Computed density of states near the Fermi level and formation energy for crystals of space group Cm

We calculated the density of states near the Fermi level and formation energy of 11 crystals of space group Cm using LDA as implemented in Quantum ESPRESSO 7.5, and the results are collected in the following table. The column of mean atomic masses is derived from the formulas and is not a result of the calculations.

| crystal | mean atomic mass (u) | DOS within 0.2 eV of the Fermi level (states/eV per atom) | formation energy (eV/atom) |
|---|---|---|---|
| Ru5Mo | 100.22 | 0.8 | -0.023 |
| Ti3Cr3S | 47.38 | 0.8 | -0.215 |
| Pt5Mo | 178.56 | 1.0 | -0.163 |
| Pt3Se4S2 | 107.25 | 0.2 | -0.456 |
| TaNb3C2N2 | 63.96 | 0.4 | -0.908 |
| LiMg2Sn | 43.56 | 0.3 | -0.174 |
| Fe2NiPdPt2 | 111.16 | 0.9 | -0.114 |
| Zr3HfC2N2 | 63.02 | 0.2 | -1.620 |
| Cu5Mo | 68.95 | 0.6 | 0.184 |
| Rh5Mo | 101.75 | 1.1 | -0.136 |
| InAuSn | 143.50 | 0.3 | -0.219 |

Across the table, the formation energy generally follows the density of states near the Fermi level: where the density of states near the Fermi level is higher, the formation energy is usually higher too. This trend does not hold for every pair, however. Of Pt5Mo and Cu5Mo, Pt5Mo has the higher density of states near the Fermi level (1.0 states/eV per atom against 0.6 states/eV per atom), yet its formation energy (-0.163 eV/atom) is lower than that of Cu5Mo (0.184 eV/atom).

Another case of this kind is Rh5Mo, whose density of states near the Fermi level of 1.1 states/eV per atom exceeds the 0.8 states/eV per atom of Ru5Mo, yet whose formation energy of -0.136 eV/atom is lower than the corresponding -0.023 eV/atom. A mean density of states near the Fermi level of 0.9 states/eV per atom is found for the 4 crystals that contain molybdenum, against 0.4 states/eV per atom for the remaining crystals.

Some of these crystals exist only on paper, and calculations of this kind cannot show whether all of them can be made.